# Calculated ionisation energy and electron affinity of sheets that contain oxygen

The ionisation energy and electron affinity of 16 sheets that contain oxygen were calculated with HSE06@PBE in GPAW, and the results are collected in the following table. We start from structures that had already been relaxed with r2SCAN+D3(BJ).

| crystal | form | ionisation energy (eV) | electron affinity (eV) |
|---|---|---|---|
| AgNO2 | single layer | 7.3 | 4.711 |
| AlHO2 | 4 layers | 7.0 | 0.916 |
| PtO2 | 3 layers | 8.0 | 5.075 |
| Ge3Sb2O9 | single layer | 7.3 | 1.740 |
| NbI2O | single layer | 5.5 | 3.803 |
| SbPO4 | 2 layers | 7.3 | 1.796 |
| CdMoTeO6 | single layer | 8.9 | 4.185 |
| Sb2S2O | 2 layers | 5.8 | 3.383 |
| As2O3 | single layer | 6.8 | 1.472 |
| ZrMo2O8 | single layer | 10.0 | 4.888 |
| BiBrO | single layer | 7.9 | 4.524 |
| LiHO | single layer | 6.6 | 0.946 |
| SnO2 | 3 layers | 9.6 | 5.674 |
| SbAsO4 | single layer | 7.5 | 2.397 |
| Mg2H2O3 | single layer | 5.1 | 0.860 |
| ZnH2O2 | 2 layers | 5.4 | 1.170 |

Broadly speaking, the crystals with a higher ionisation energy are also those with a larger electron affinity, though the link is a tendency rather than a rule. AlHO2 and NbI2O go against this tendency. AlHO2 has the higher ionisation energy (7.0 eV against 5.5 eV), yet its electron affinity is smaller: 0.916 eV against 3.803 eV. The crystals NbI2O and ZnH2O2 have nearly the same ionisation energy, 5.5 eV and 5.4 eV, yet their electron affinity differs clearly: 3.803 eV against 1.170 eV.